For 12 crystals that contain silicon I calculated the volume per atom, formation energy and effective electron mass with r2SCAN in the unnamed code. The results are in the table that follows.

<table>
<tr><th>crystal</th><th>volume per atom (Å³)</th><th>formation energy (eV/atom)</th><th>electron mass (mₑ)</th></tr>
<tr><td>Si3SnO8 (P2)</td><td>8.6</td><td>-2.4952</td><td>0.385</td></tr>
<tr><td>Si3SnO8 (C2/m)</td><td>8.8</td><td>-2.5256</td><td>0.391</td></tr>
<tr><td>Si2SnCO8 (Cmmm)</td><td>8.8</td><td>-1.5117</td><td>0.383</td></tr>
<tr><td>HfSi2SnO8 (Cmmm)</td><td>10.0</td><td>-2.6733</td><td>0.414</td></tr>
<tr><td>Cd2SiGeN4 (I-4)</td><td>12.4</td><td>-0.4073</td><td>0.223</td></tr>
<tr><td>SiPb2O4 (I4/mmm)</td><td>13.0</td><td>-1.8030</td><td>0.338</td></tr>
<tr><td>HfSi2GeO8 (P2_1)</td><td>17.7</td><td>-2.7767</td><td>0.617</td></tr>
<tr><td>Li2ZnSiS4 (Pmn2_1)</td><td>19.3</td><td>-1.1857</td><td>0.315</td></tr>
<tr><td>Si9Ge2Sn (P31m)</td><td>21.6</td><td>0.0636</td><td>0.280</td></tr>
<tr><td>Si5GeSn2 (Cmm2)</td><td>23.7</td><td>0.1127</td><td>0.318</td></tr>
<tr><td>Si5Sn3 (P-43m)</td><td>25.3</td><td>0.1451</td><td>0.175</td></tr>
<tr><td>Y2Si2Se7 (C2/m)</td><td>28.4</td><td>-1.0797</td><td>0.325</td></tr>
</table>

Y2Si2Se7 has the largest volume per atom in the table, at 28.4 Å³, and Si3SnO8 (P2) the smallest volume per atom, at 8.6 Å³. Formation energy and volume per atom broadly move together. Most crystals with a higher formation energy also have a larger volume per atom. Not every crystal fits. Compared with HfSi2GeO8, Si2SnCO8 has a higher formation energy (-1.5117 eV/atom versus -2.7767 eV/atom) but a smaller volume per atom (8.8 Å³ versus 17.7 Å³). The 6 crystals that contain oxygen have a mean volume per atom of 11.2 Å³. For the others the mean is 21.8 Å³.